# Crystals that contain oxygen: elastic constant C13, elastic constant C33, formation energy and bulk modulus

We calculated the elastic constant C13, elastic constant C33, formation energy and bulk modulus of 7 crystals that contain oxygen with revPBE in SIESTA, and the results are listed below.

| crystal | structure | C13 (GPa) | C33 (GPa) | formation energy (eV/atom) | bulk modulus (GPa) |
|---|---|---|---|---|---|
| ReWO6 | P4/mmm | 47.2 | 622.72 | −1.8850 | 239 |
| CrWO6 | P4/mmm | 54.9 | 522.14 | −1.6248 | 211 |
| ScGaO3 | R32 | 105.1 | 256.16 | −2.5054 | 170 |
| ScAlAg2O4 | P-3m1 | 61.5 | 351.87 | −1.9785 | 125 |
| Ba2TiPbO6 | P4/mmm | 58.2 | 210.00 | −2.3704 | 111 |
| LiBiO3 | R-3 | 13.8 | 69.37 | −1.0034 | 53 |
| SnCO4 | I-4 | 36.8 | 48.18 | −1.0067 | 43 |

No crystal here goes above the bulk modulus of ReWO6, which is 239 GPa, or below that of SnCO4, which is 43 GPa. A higher bulk modulus mostly goes with a higher elastic constant C33 here, although the trend is not strict. Not every crystal fits, though. ScGaO3 has a higher bulk modulus than ScAlAg2O4 (170 GPa against 125 GPa), yet a lower elastic constant C33 (256.16 GPa against 351.87 GPa).